Surface energy and mean nearest-neighbour distance of films that contain indium

We calculated surface energy and mean nearest-neighbour distance for 9 films that contain indium with PET-OMAD-S. UPET was used for all runs. The results are listed below.

```
crystal           crystal structure    film  surface energy (J/m²)  mean nearest-neighbour distance (Å)
In2SbAs(11-20)                  R3m   4.5 Å                  0.394                                2.654
InSb(110)               zinc blende  11.7 Å                  0.425                                2.811
AlGaInAs3(11-20)               P3m1   4.1 Å                  0.541                                2.447
In2AsP(11-20)                   R3m   8.6 Å                  0.587                                2.553
In4Cu(110)                     Ccce  11.0 Å                  0.621                                2.637
GaInAsP(11-20)                 P3m1   6.2 Å                  0.622                                2.408
AlGaInN3(100)                  C2/m  15.0 Å                  2.057                                2.036
ScAlInN3(11-20)                P3m1   6.3 Å                  2.066                                2.016
Ti2InC(11-20)              P6_3/mmc   4.7 Å                  2.323                                2.255
```

A larger mean nearest-neighbour distance tends to go with a lower surface energy. This is a tendency, not a strict rule. Compare In4Cu(110) with AlGaInAs3(11-20). The mean nearest-neighbour distance is 2.637 Å for In4Cu(110) and 2.447 Å for AlGaInAs3(11-20). The surface energy is 0.621 J/m² for In4Cu(110) and 0.541 J/m² for AlGaInAs3(11-20), so In4Cu(110) has the higher surface energy despite its larger mean nearest-neighbour distance. For InSb(110) the mean nearest-neighbour distance is 2.811 Å, the largest value here. For ScAlInN3(11-20) it is 2.016 Å, the smallest value.